# Computed basal-plane Drude plasma energy, density and lattice parameter a for selected crystals of space group P3m1 that contain nitrogen

The values in the table were not taken from experiment but calculated with PBE in VASP: they gave the basal-plane Drude plasma energy, density and lattice parameter a of 8 crystals of space group P3m1 that contain nitrogen. The mean atomic mass in the table was not a result of the calculations but followed directly from the formula.

| crystal | mean atomic mass (u) | basal-plane Drude plasma energy (eV) | density (g/cm³) | a (Å) |
|---|---|---|---|---|
| NbRuCN | 55.0 | 4.8 | 8.462 | 2.962 |
| Zr2VCN2 | 45.6 | 4.4 | 6.731 | 3.197 |
| HfTiSnN3 | 64.5 | 4.6 | 7.865 | 3.166 |
| Zr2NbCN2 | 52.6 | 6.4 | 7.330 | 3.235 |
| Hf2TiCN2 | 74.1 | 6.3 | 10.888 | 3.187 |
| Ti2VCN2 | 31.1 | 5.1 | 5.472 | 2.992 |
| Hf2VCN2 | 74.7 | 4.7 | 11.287 | 3.174 |
| Ti2CrCN2 | 31.3 | 4.1 | 5.489 | 3.015 |

In this set, the basal-plane Drude plasma energy ranged from 4.1 eV for Ti2CrCN2 to 6.4 eV for Zr2NbCN2. Knowing the density of a crystal in this set did not tell us much about its basal-plane Drude plasma energy. With only one element exchanged for its heavier group partner at each step, the basal-plane Drude plasma energy did not move consistently: Ti2VCN2 5.1 eV, Zr2VCN2 4.4 eV, Hf2VCN2 4.7 eV.

The volumes from PBE tend to be slightly larger than measured ones, which makes the densities slightly too low.